## Volume per atom, formation energy and band gap of crystals that contain scandium

Listed below are 15 crystals that contain scandium together with their volume per atom, formation energy and band gap. All values were obtained from r2SCAN calculations performed in VASP 6.6.1.

| crystal | structure | volume per atom (Å³) | formation energy (eV/atom) | band gap (eV) |
|---|---|---|---|---|
| Sc3AlCd2O8 | R-3m | 12.435 | -3.01 | 3.052 |
| YSc2N3 | P2/m | 12.578 | -2.09 | 0.395 |
| YScAl2N4 | Pmmm | 11.039 | -1.43 | 1.234 |
| ScWO4 | Cmmm | 11.680 | -2.86 | 0.000 |
| Li2ScSbS4 | C2/m | 19.121 | -1.39 | 1.321 |
| ScNbH2 | Pmmm | 11.681 | -0.37 | 0.000 |
| Sc3Ge2N3O4 | I-4m2 | 10.571 | -1.77 | 1.684 |
| Sc4As3P | Pm-3m | 20.167 | -1.63 | 0.000 |
| Rb2NaScF6 | Fm-3m | 15.705 | -3.61 | 7.765 |
| ScCd2 | cubic Laves | 21.822 | -0.20 | 0.000 |
| Sc2Ga3InN6 | P-3m1 | 10.633 | -0.80 | 1.906 |
| LaScO3 | R-3c | 13.355 | -3.86 | 4.631 |
| ScZn2Ge2 | I4/mmm | 17.554 | -0.22 | 0.000 |
| YScInN3 | Imm2 | 12.964 | -1.35 | 1.613 |
| LaYSc2O6 | P-3m1 | 14.332 | -3.82 | 3.703 |

In general, a larger band gap is accompanied by a lower formation energy, with some exceptions. One case that departs from this is Sc2Ga3InN6, whose band gap of 1.906 eV exceeds the 0.000 eV of ScWO4, while its formation energy of -0.80 eV/atom is higher than the -2.86 eV/atom of ScWO4.